## Values of density of states near the Fermi level and mean nearest-neighbour distance calculated for sheets that contain tellurium

Listed below are the density of states near the Fermi level and mean nearest-neighbour distance of 13 sheets that contain tellurium, as calculated with PBE using VASP 6.6.1.

| crystal | DOS within 0.2 eV of the Fermi level (states/eV per atom) | mean nearest-neighbour distance (Å) |
|---|---|---|
| MoTe2 | 0.22 | 2.7468 |
| Re2TeSeS2 | 0.25 | 2.4668 |
| WMoTe2S2 | 0.33 | 2.5430 |
| Ga2TeSeS | 0.26 | 2.5667 |
| VMoTe2Se2 | 0.53 | 2.5784 |
| HfWTe2Se2 | 0.59 | 2.6606 |
| GePbTeC | 0.23 | 2.2885 |
| HfMnPTe2 | 0.42 | 2.6319 |
| TaNbTe2Se2 | 0.78 | 2.6767 |
| VMoTe4 | 0.48 | 2.7221 |
| HfWTe4 | 0.75 | 2.7962 |
| ReWTeSe3 | 0.44 | 2.5603 |
| WTe2 | 0.16 | 2.7612 |

With 0.78 states/eV per atom, TaNbTe2Se2 has the highest density of states near the Fermi level of all crystals in the table, whereas the density of states near the Fermi level of WTe2 is lowest, at 0.16 states/eV per atom. When the crystals are compared by density of states near the Fermi level, no consistent trend in the mean nearest-neighbour distance is observed. The 3 crystals that contain hafnium have a mean density of states near the Fermi level of 0.59 states/eV per atom, whereas the mean for the remaining crystals is 0.37 states/eV per atom.